Mean nearest-neighbour distance and surface energy of films that contain aluminium

For 16 films that contain aluminium, mean nearest-neighbour distance and surface energy were calculated with PET-OMAD-S+D3(BJ) using UPET 0.3.1. The results are tabulated below.

```
crystal            crystal structure    film  mean nearest-neighbour distance (Å)  surface energy (J/m²)
AlSb(110)                zinc blende  15.2 Å                               2.6299                    0.9
Al2SbP(11-20)                    R3m  14.4 Å                               2.4132                    0.9
Al6SbAs3P2(10-10)               P31m  12.0 Å                               2.3868                    1.1
Al3As2P(11-20)                  P3m1   5.9 Å                               2.3820                    1.2
AlGaInP3(11-20)                 P3m1   8.0 Å                               2.3542                    1.1
AlP(11-20)                  wurtzite  15.4 Å                               2.3321                    1.2
GaAlP2(11-20)                   P3m1   5.7 Å                               2.3207                    1.2
AlGa2P3(100)                   I-4m2   7.7 Å                               2.3200                    1.2
Al2Ga3P5(11-20)                  R3m   7.7 Å                               2.3196                    1.2
Al5AsP4(11-20)                   R3m   3.9 Å                               2.3077                    1.1
YScAlN3(11-20)                  P3m1   4.8 Å                               2.0564                    3.1
AlB2P3(11-20)                   P3m1   3.4 Å                               1.9274                    1.2
GaAlN2(100)                   Pmn2_1   9.5 Å                               1.8564                    2.5
TaAlO4(110)                     C2/m   3.6 Å                               1.8397                    1.1
AlBN2(010)                    Pmc2_1  10.0 Å                               1.6493                    3.2
AlB2N3(100)                    I-4m2   6.8 Å                               1.5830                    2.6
```

Crystals with a higher surface energy mostly have a smaller mean nearest-neighbour distance. The trend does not hold for Al3As2P(11-20) and Al5AsP4(11-20). With 1.2 J/m² against 1.1 J/m², the surface energy of Al3As2P(11-20) is higher, while its mean nearest-neighbour distance, 2.3820 Å against 2.3077 Å, is larger.